Transverse speed of sound, longitudinal speed of sound, Young's modulus and elastic constant C12 for crystals of three elements

For 8 crystals of three elements, transverse speed of sound, longitudinal speed of sound, Young's modulus and elastic constant C12 were calculated with EAM, using LAMMPS.

| crystal | transverse speed of sound (km/s) | longitudinal speed of sound (km/s) | Young's modulus (GPa) | C12 (GPa) |
|---|---|---|---|---|
| TiTaCo (P3m1) | 1.7 | 4.232 | 84.9 | 111.7 |
| Fe3PdPt3 (R3) | 1.9 | 4.373 | 152.8 | 186.8 |
| FeCoPt2 (I-4m2) | 1.9 | 4.338 | 160.4 | 210.7 |
| AlCoCu2 (R3m) | 2.0 | 4.271 | 78.0 | 65.3 |
| Co5Ag6Au (P3m1) | 2.1 | 4.353 | 123.1 | 125.1 |
| CoNi2Pd (I-4m2) | 2.4 | 4.937 | 152.7 | 143.0 |
| Fe3Co4Ni5 (P4/mmm) | 2.7 | 5.296 | 163.4 | 143.8 |
| Co3NiCu (R3m) | 2.7 | 5.330 | 175.1 | 119.3 |

- Crystals with a higher longitudinal speed of sound mostly have a higher Young's modulus as well.
- CoNi2Pd does not fit this trend. Its longitudinal speed of sound is higher than that of FeCoPt2 (4.937 km/s against 4.338 km/s), yet its Young's modulus is lower (152.7 GPa against 160.4 GPa).
- Among the 3 crystals that contain nickel, the mean Young's modulus is 163.7 GPa. Among the others it is 119.8 GPa.